Computed Young's modulus, elastic constant C13 and elastic constant C12 for crystals that contain tin

For 13 crystals that contain tin, Young's modulus, elastic constant C13 and elastic constant C12 were calculated with GFN1-xTB, using tblite. The results are tabulated below.

| crystal | structure | Young's modulus (GPa) | C13 (GPa) | C12 (GPa) |
|---|---|---|---|---|
| Si2Ge2Sn | R3m | 71.7 | 44 | 51.8 |
| Si5Sn3 | P-4m2 | 74.4 | 59 | 41.2 |
| GeSnC14 | P-42m | 566.5 | 252 | 249.1 |
| Si6GeSn5 | P3m1 | 52.4 | 47 | 47.0 |
| Si3Sn | R-3m | 86.5 | 53 | 68.3 |
| Si5Ge6Sn | P3m1 | 86.6 | 44 | 49.9 |
| Si7Sn | P-4m2 | 100.0 | 62 | 39.8 |
| SiGe3Sn2 | P3m1 | 49.4 | 42 | 61.2 |
| Si4Ge3Sn5 | P3m1 | 59.5 | 44 | 42.5 |
| Si3Ge3SnC | R3m | 73.0 | 73 | 61.9 |
| Si5SnN8 | I-4 | 193.5 | 144 | 157.8 |
| Si3Ge6Sn5 | R3m | 51.1 | 52 | 46.8 |
| SiSn | P6_3/mmc | 56.8 | 48 | 62.2 |

GeSnC14 has the highest Young's modulus, 566.5 GPa. SiGe3Sn2 has the lowest, 49.4 GPa. Elastic constant C13 and Young's modulus tend to rise together: where elastic constant C13 is higher, Young's modulus is usually higher. Compare Si3Ge6Sn5 and Si2Ge2Sn: elastic constant C13 is 52 GPa and 44 GPa, Young's modulus is 51.1 GPa and 71.7 GPa. So Si3Ge6Sn5 has the higher elastic constant C13 but the lower Young's modulus. Comparing Si3Ge3SnC with Si5Ge6Sn gives a further exception. With 73 GPa, the elastic constant C13 of Si3Ge3SnC is higher than the 44 GPa of Si5Ge6Sn, but the Young's modulus of Si3Ge3SnC is lower: 73.0 GPa versus 86.6 GPa.